**Overview of density of states near the Fermi level, change in volume per atom and distance to the site's neighbours in point defects in crystals that contain tungsten**

Below are the density of states near the Fermi level, change in volume per atom and distance to the site's neighbours of 18 point defects in crystals that contain tungsten. All values come from LDA calculations run in VASP 6.6.1.

```
crystal,crystal structure,defect,DOS within 0.4 eV of the Fermi level (states/eV per atom),change in volume (%),mean distance to neighbours (Å)
ReWMo2S8,Pmm2,12.5% P,0.33,-3.5,2.4085
WB3,R-3m,25% V,0.11,-1.9,2.2752
NbWSe2S2,P-6m2,25% As,0.41,-0.9,2.7601
WMoB4,R3m,6.25% C,0.29,-0.7,1.6797
KWN2F,P4/mmm,"O-doped, cell of 30 atoms",0.27,-0.3,1.8838
W,bcc,6.25% Mo,0.50,-0.2,2.7178
Re3W4,I4mm,12.5% Ta,0.77,0.7,2.7223
WSiGe,I4mm,11.1% Ta,0.22,0.7,2.6657
W2Si3Ge,I4_1md,"As-doped, cell of 24 atoms",0.19,1.0,2.6661
HfAl2W3C2,P3m1,"Hg-doped, cell of 32 atoms",0.43,1.3,2.9369
TiW,Cmmm,12.5% Hf,1.19,1.6,2.7590
WSi2,I4/mmm,"Ge-doped, cell of 27 atoms",0.23,2.1,2.6794
RbWN2F,P4/mmm,25% C,0.31,2.5,2.0691
TaWMo3P5,P3m1,20% Se,0.49,2.6,2.5735
WMo3N4,P-6m2,"Cl-doped, cell of 32 atoms",0.44,2.9,2.3064
WMoC2,P-3m1,25% In,0.31,3.2,2.3055
NbW2C2N,P3m1,"P-doped, cell of 24 atoms",0.20,3.8,2.3200
NbCrW2N4,P3m1,12.5% S,0.52,4.9,2.3945
```

Of the crystals in the table, NbCrW2N4 with 12.5% S has the largest change in volume per atom, at 4.9 %, and ReWMo2S8 with 12.5% P has the smallest change in volume per atom, at -3.5 %. In this set, the change in volume per atom does not follow the density of states near the Fermi level in any clear way. A mean change in volume per atom of 2.8 % is found for the 5 crystals that contain nitrogen. The other crystals average 0.5 %.